SevenNet-l3i5 calculations in SevenNet gave the mean nearest-neighbour distance and density listed here for 16 crystals with the rock-salt structure that contain oxygen. No calculation is needed for the mean atomic mass: the formula gives it.

| crystal | mean nearest-neighbour distance (Å) | density (g/cm³) | mean atomic mass (u) |
|---|---|---|---|
| PbO | 2.63 | 10.20 | 112 |
| SmO | 2.48 | 9.03 | 83 |
| NdO | 2.53 | 8.26 | 80 |
| CdO | 2.39 | 7.78 | 64 |
| LaO | 2.58 | 7.47 | 77 |
| CuO | 2.12 | 6.95 | 40 |
| ZnO | 2.17 | 6.62 | 41 |
| NiO | 2.11 | 6.59 | 37 |
| CoO | 2.14 | 6.31 | 37 |
| FeO | 2.17 | 5.83 | 36 |
| BaO | 2.81 | 5.76 | 77 |
| SrO | 2.60 | 4.88 | 52 |
| MgO | 2.13 | 3.48 | 20 |
| BeO | 1.82 | 3.42 | 13 |
| CaO | 2.42 | 3.28 | 28 |
| LiO | 2.03 | 2.28 | 11 |

BaO has the largest mean nearest-neighbour distance in the table, 2.81 Å, and BeO the smallest, 1.82 Å. Crystals with a larger mean nearest-neighbour distance mostly have a higher mean atomic mass as well. The trend fails for CaO against CuO. With the larger mean nearest-neighbour distance (2.42 Å against 2.12 Å), CaO has the lower mean atomic mass (28 u against 40 u). SrO and SmO form one more exception, as SrO has the larger mean nearest-neighbour distance of the two (2.60 Å and 2.48 Å) but a lower mean atomic mass (52 u and 83 u). The mean nearest-neighbour distance hardly separates PbO (2.63 Å) from SrO (2.60 Å), but the mean atomic mass does: 112 u against 52 u. In the series BeO 1.82 Å, MgO 2.13 Å, CaO 2.42 Å, SrO 2.60 Å, BaO 2.81 Å, one element moves down its group and the mean nearest-neighbour distance rises at each step.